For this exercise, 18 nitrogen interstitials in crystals that contain nitrogen were calculated with PBEsol in VASP, and the table gives their gap between filled and empty levels and maximum atomic spin moment.

```
crystal     crystal structure                                                                    defect  gap between filled and empty levels (eV)  max. spin moment of an atom (μB)
BeSiN2                  I-42d                                          N interstitial, cell of 33 atoms                                      0.86                              0.46
Na3BN2                 P2_1/c                                          N interstitial, cell of 25 atoms                                      0.77                              0.33
RbC2N3                   Pbcm                                          N interstitial, cell of 25 atoms                                      0.73                              0.23
Si3N4                   I-43d                                          N interstitial, cell of 57 atoms                                      0.66                              0.32
Sc2Ga5InN8              P-42m                                          N interstitial, cell of 33 atoms                                      0.62                              0.27
Hf2N2O                 I4/mmm                                          N interstitial, cell of 26 atoms                                      0.61                              0.37
La2NCl3                  Ibam                                          N interstitial, cell of 25 atoms                                      0.49                              0.26
ScAlIn2N4                C2/m                                          N interstitial, cell of 33 atoms                                      0.48                              0.24
ScInN2                   P3m1                                          N interstitial, cell of 37 atoms                                      0.29                              0.24
Y3Al2InN6                P31m                                          N interstitial, cell of 37 atoms                                      0.28                              0.31
MgGeN2                    R3m                                          N interstitial, cell of 29 atoms                                      0.17                              0.26
AlN               zinc blende                                          N interstitial, cell of 33 atoms                                      0.17                              0.42
Al5GaN6                  P31m                                          N interstitial, cell of 37 atoms                                      0.16                              0.40
Ge2SiN4                 I-42d                                          N interstitial, cell of 29 atoms                                      0.14                              0.30
BN                   wurtzite                                          N interstitial, cell of 37 atoms                                      0.00                              0.38
GaAl3N4                  P3m1  N interstitial, +3% biaxial strain in the (0001) plane, cell of 33 atoms                                      0.00                              0.31
YAl4GaN6                   Cm                                          N interstitial, cell of 37 atoms                                      0.00                              0.36
Sc3In2N5                 C2/m                                          N interstitial, cell of 31 atoms                                      0.00                              0.24
```

The 6 crystals that contain aluminium have a mean gap between filled and empty levels of 0.18 eV. The others have a mean of 0.45 eV. Comparing the maximum atomic spin moment and the gap between filled and empty levels column, we find no clear trend between them.